I used VASP with PBEsol to calculate the shear modulus and elastic constant C11 for 9 crystals that contain beryllium. The table gives the values I obtained.

| crystal | structure | shear modulus (GPa) | C11 (GPa) |
|---|---|---|---|
| Na2Be3S4 | P-6m2 | 19 | 123 |
| BeAg2GeS4 | I-42m | 27 | 87 |
| ZnBeTeS | R3m | 32 | 101 |
| Zn2BeSeS2 | I-4m2 | 38 | 138 |
| ZnBeS2 | P6_3mc | 45 | 143 |
| BeAl2SiAs4 | I-42m | 46 | 117 |
| TiBeSi | P6_3/mmc | 109 | 316 |
| Be2B | antifluorite | 114 | 269 |
| Be5Au | F-43m | 125 | 328 |

In general I found that a higher elastic constant C11 goes together with a higher shear modulus, but not in every case. I noticed at least one case that does not fit. With 123 GPa, the elastic constant C11 of Na2Be3S4 is higher than the 101 GPa of ZnBeTeS, but the shear modulus of Na2Be3S4 is lower, at 19 GPa against 32 GPa. Zn2BeSeS2 and BeAl2SiAs4 also do not follow the pattern. With 138 GPa, Zn2BeSeS2 has the higher elastic constant C11 of the two (BeAl2SiAs4 has 117 GPa), but its shear modulus is lower: 38 GPa for Zn2BeSeS2 and 46 GPa for BeAl2SiAs4.